### Computed values of lattice parameter a, density and formation energy: crystals of space group Pm-3 that contain oxygen

The table lists lattice parameter a, density and formation energy for 6 crystals of space group Pm-3 that contain oxygen, calculated with PBEsol in VASP.

```
crystal,a (Å),density (g/cm³),formation energy (eV/atom)
NaScPd6O8,5.68,7.548,-1.16
NaLuPd6O8,5.70,8.629,-1.22
NaDyPd6O8,5.72,8.443,-1.19
CaMgPt6O8,5.74,11.946,-1.03
SrCaPt6O8,5.81,12.090,-1.15
CaPt6PbO8,5.82,13.005,-0.87
```

Crystals with a larger lattice parameter a tend to have a higher density. The tendency does not hold in every case. Compare NaDyPd6O8 and NaLuPd6O8: the former has the larger lattice parameter a (5.72 Å against 5.70 Å), but its density is lower (8.443 g/cm³ against 8.629 g/cm³). Of all entries, CaPt6PbO8 has the largest lattice parameter a, 5.82 Å, and NaScPd6O8 the smallest lattice parameter a, 5.68 Å. Mean lattice parameter a: 5.79 Å for the 3 crystals that contain calcium, 5.70 Å for the rest. Not all of the crystals listed are necessarily obtainable, and calculations of this kind cannot decide this. Some exist only on paper.